# Calculated net spin moment per atom, formation energy and volume per atom of crystals that contain cobalt

The table collects the calculated net spin moment per atom, formation energy and volume per atom of 16 crystals that contain cobalt, obtained with PBE as implemented in VASP. It should be kept in mind that the mean atomic mass follows from the formula and is not a calculated result.

| crystal | net moment per atom (μB) | mean atomic mass (u) | formation energy (eV/atom) | volume per atom (Å³) |
|---|---|---|---|---|
| Co5SiB2 (I4/mcm) | 0.3 | 43.0 | -0.34 | 9.4 |
| V2Co9Ni12C6 (Fm-3m) | 0.2 | 48.6 | 0.03 | 9.4 |
| Co16GeP5 (P-1) | 0.6 | 53.2 | -0.34 | 10.8 |
| MnFeCo6 (P4/mmm) | 1.7 | 58.0 | 0.05 | 11.1 |
| MnFe4Co2Ni3 (P4mm) | 1.5 | 57.2 | 0.00 | 11.1 |
| MnFeCo2 (Cmm2) | 1.9 | 57.2 | 0.07 | 11.3 |
| CoCu2SiO4 (I-42m) | 0.4 | 34.8 | -1.23 | 11.4 |
| LaCo9P4 (I4/mcm) | 0.5 | 56.7 | -0.47 | 12.1 |
| Y3Cr6Co7C2 (P6/mmm) | 0.3 | 56.4 | 0.04 | 13.1 |
| Co2ReSi7 (Cmcm) | 0.0 | 50.1 | -0.27 | 13.5 |
| Ti9Co2P4 (P4/mbm) | 0.0 | 44.8 | -0.90 | 14.5 |
| Al4In6Co3 (P6_3/mmc) | 0.0 | 74.9 | -0.01 | 17.6 |
| Y4CrGa16Co2 (P4/mmm) | 0.1 | 71.4 | -0.47 | 17.9 |
| Zr4CoSb (P4/mcc) | 0.0 | 90.9 | -0.39 | 20.9 |
| SrCoGe (P2_12_12_1) | 0.0 | 73.1 | -0.28 | 22.2 |
| CaLa2Co2 (C2/c) | 0.0 | 87.2 | 0.00 | 26.6 |

A similar volume per atom does not imply a similar net spin moment per atom, as shown by MnFeCo2 (11.3 Å³, 1.9 μB) and CoCu2SiO4 (11.4 Å³, 0.4 μB). An inverse relation between volume per atom and net spin moment per atom is seen: the crystals with a larger volume per atom mostly show a smaller net spin moment per atom.

Counter to the trend, MnFeCo2 shows a net spin moment per atom of 1.9 μB, which is larger than the 0.3 μB found for Co5SiB2, even though MnFeCo2 has the larger volume per atom (11.3 Å³ against 9.4 Å³). LaCo9P4 and V2Co9Ni12C6 likewise run counter to the trend, since for LaCo9P4 a larger volume per atom (12.1 Å³ versus 9.4 Å³) is accompanied by a larger net spin moment per atom (0.5 μB versus 0.2 μB). For the remaining crystals the mean net spin moment per atom is 0.2 μB, whereas for the 3 crystals that contain iron it is 1.7 μB.